For 6 crystals that contain tantalum I calculated the density and mean nearest-neighbour distance with PET-OMAD-S, using UPET, and collected the results in the table below. The mean atomic mass isn't a calculated result. It follows directly from the chemical formula.

```
crystal       structure  density (g/cm³)  mean nearest-neighbour distance (Å)  mean atomic mass (u)
ScTaZnAs           Pmmn              8.4                                 2.59                  91.6
TiTa2WSi4Ge4       C222              9.4                                 2.57                  83.0
Ti2TaNbSi8         Amm2              5.8                                 2.50                  49.5
Ta2S5              Cmmm              5.2                                 2.36                  74.6
TaVN2              P3m1              9.4                                 1.93                  65.0
TaNbO5           Pmn2_1              6.1                                 1.89                  50.6
```

Mean atomic mass and mean nearest-neighbour distance broadly move in the same direction in this set: a higher mean atomic mass tends to come with a larger mean nearest-neighbour distance. TaVN2 and Ti2TaNbSi8 go against the trend. The mean atomic mass is higher for TaVN2 (65.0 u versus 49.5 u), but the mean nearest-neighbour distance of TaVN2 (1.93 Å) is smaller than that of Ti2TaNbSi8 (2.50 Å). Of all the entries, TaNbO5 has the smallest mean nearest-neighbour distance (1.89 Å), while ScTaZnAs has the largest (2.59 Å).